The densities of states near the Fermi level of the 9 crystals that contain silver in the following table are calculated values, obtained with LDA as implemented in CP2K. The geometries were taken from an earlier relaxation with PBE. The mean atomic mass needs no calculation of the crystal and is obtained from the formula alone.

```
crystal     structure  DOS within 0.2 eV of the Fermi level (states/eV per atom)  mean atomic mass (u)
Ni4CuAgSn2       R-3m                                                       0.57                    80
Ga2CoAg          Amm2                                                       0.49                    77
Al3Ag            P2/c                                                       0.36                    47
CoAgB2           Amm2                                                       0.44                    47
Mg4CdAg5       P4/mmm                                                       0.27                    75
MgAg2            C2/m                                                       0.26                    80
CuAgSn         I4/mmm                                                       0.34                    97
NiCuAgSn       Pmn2_1                                                       0.45                    87
AlCo2Ag2P        P3m1                                                       0.69                    65
```

Within this set, knowing the density of states near the Fermi level of a crystal says little about its mean atomic mass.